**Calculated change in volume per atom and distance to the site's neighbours of point defects in crystals that contain silicon**

Using PBEsol in GPAW 26.7.0, I worked out the change in volume per atom and distance to the site's neighbours for 9 point defects in crystals that contain silicon, and these calculated values make up the table below.

| crystal | crystal structure | defect | change in volume (%) | mean distance to neighbours (Å) |
|---|---|---|---|---|
| Y5Si3 | P6_3/mcm | 16.7% Bi | 2.75 | 3.256 |
| CoNi3Si8 | Pm-3m | 12.5% Al | 1.08 | 2.376 |
| Si3Ge5Sn2 | R3m | 16.7% Ga | -1.88 | 2.429 |
| Si7Ge | Cm | 7.14% Al | 1.53 | 2.429 |
| SiGe | P3m1 | In-doped, cell of 36 atoms | 1.37 | 2.560 |
| NiSi2 | I4/mmm | 25% Au, −0.75% biaxial strain in the (001) plane | 8.05 | 2.528 |
| SiC | Cmc2_1 | 25% N, −1% biaxial strain in the (10-10) plane | -0.48 | 1.890 |
| TiSi | Pnma | 25% Ge | 1.87 | 2.601 |
| Si3Ge4Sn | Pmm2 | 8.33% In | 1.65 | 2.564 |

- In most cases a larger distance to the site's neighbours goes with a larger change in volume per atom.
- TiSi with 25% Ge goes against this. Its distance to the site's neighbours is larger than that of NiSi2 with 25% Au (2.601 Å against 2.528 Å), yet its change in volume per atom is smaller (1.87 % against 8.05 %).
- The distance to the site's neighbours ranges from 1.890 Å for SiC with 25% N up to 3.256 Å for Y5Si3 with 16.7% Bi.